**Maximum atomic spin moment and gap between filled and empty levels in a set of point defects in crystals that contain oxygen**

The following table gives the maximum atomic spin moment and gap between filled and empty levels for 8 point defects in crystals that contain oxygen. The values are results of HSE06 calculations run in Quantum ESPRESSO 7.5. The crystal structures had been relaxed with PBEsol beforehand.

| crystal | crystal structure | defect | max. spin moment of an atom (μB) | gap between filled and empty levels (eV) |
|---|---|---|---|---|
| Zr2N2O | Immm | 10% V, +3% biaxial strain in the (100) plane | 0.7 | 2.559 |
| Ca6PtO8 | Fm-3m | Li interstitial, cell of 31 atoms | 0.5 | 1.973 |
| SiO2 | P3_221 | 16.7% B | 0.3 | 0.939 |
| ZrHfO4 | P-4m2 | 25% Ta, +1.2% biaxial strain in the (001) plane | 0.4 | 0.679 |
| Cs6CuAuO2 | P-6m2 | O vacancy, cell of 29 atoms | 0.0 | 0.434 |
| CsIO3 | R3m | 25% Si, −1.6% biaxial strain in the (0001) plane | 0.3 | 0.099 |
| TiSiO4 | F-43m | Al-doped, cell of 24 atoms | 0.1 | 0.000 |
| SrO | rock salt | 25% Ag | 0.3 | 0.000 |

As a rule, though not without exceptions, a larger gap between filled and empty levels is accompanied by a larger maximum atomic spin moment. The trend does not hold for all pairs. The gap between filled and empty levels of the O vacancy in Cs6CuAuO2 is larger than that of SrO with 25% Ag (0.434 eV against 0.000 eV), but its maximum atomic spin moment is smaller (0.0 μB against 0.3 μB).